Table of density of states near the Fermi level, density, maximum zone-centre phonon frequency without LO shift and mean nearest-neighbour distance for crystals that contain silicon

I calculated the density of states near the Fermi level, density, maximum zone-centre phonon frequency without LO shift and mean nearest-neighbour distance of 9 crystals that contain silicon with optB88-vdW, using SIESTA, and collect the results in the table below.

| crystal | structure | DOS within 0.2 eV of the Fermi level (states/eV per atom) | density (g/cm³) | max. phonon at Γ, no LO shift (cm⁻¹) | mean nearest-neighbour distance (Å) |
|---|---|---|---|---|---|
| IrMoSi | half-Heusler | 0.8 | 10.372 | 274 | 2.5429 |
| IrSi2 | fluorite | 0.4 | 8.601 | 298 | 2.4972 |
| RuMoSi | half-Heusler | 0.2 | 7.555 | 307 | 2.5234 |
| MoSi2 | I4/mmm | 0.1 | 6.038 | 413 | 2.6181 |
| RuSi2 | fluorite | 0.8 | 5.492 | 239 | 2.4900 |
| CoSi2 | fluorite | 0.4 | 4.864 | 316 | 2.3369 |
| VSi2 | I4/mmm | 0.4 | 4.513 | 387 | 2.5774 |
| Si3Sn | P2_1/m | 0.2 | 3.482 | 461 | 2.4596 |
| SrSi2 | I4/mmm | 0.4 | 2.779 | 464 | 2.5237 |

The calculated maximum zone-centre phonon frequency without LO shift is lowest for RuSi2, with 239 cm⁻¹, and highest for SrSi2, with 464 cm⁻¹. The density and the maximum zone-centre phonon frequency without LO shift broadly run against each other in this table. A higher density usually comes with a lower maximum zone-centre phonon frequency without LO shift. The trend breaks down for IrSi2 relative to RuSi2. Its density is higher, at 8.601 g/cm³ against 5.492 g/cm³, but its maximum zone-centre phonon frequency without LO shift is higher, at 298 cm⁻¹ against 239 cm⁻¹. A further exception is found for MoSi2 and CoSi2: MoSi2 has the higher density (6.038 g/cm³ against 4.864 g/cm³), yet its maximum zone-centre phonon frequency without LO shift of 413 cm⁻¹ is higher than the 316 cm⁻¹ of CoSi2.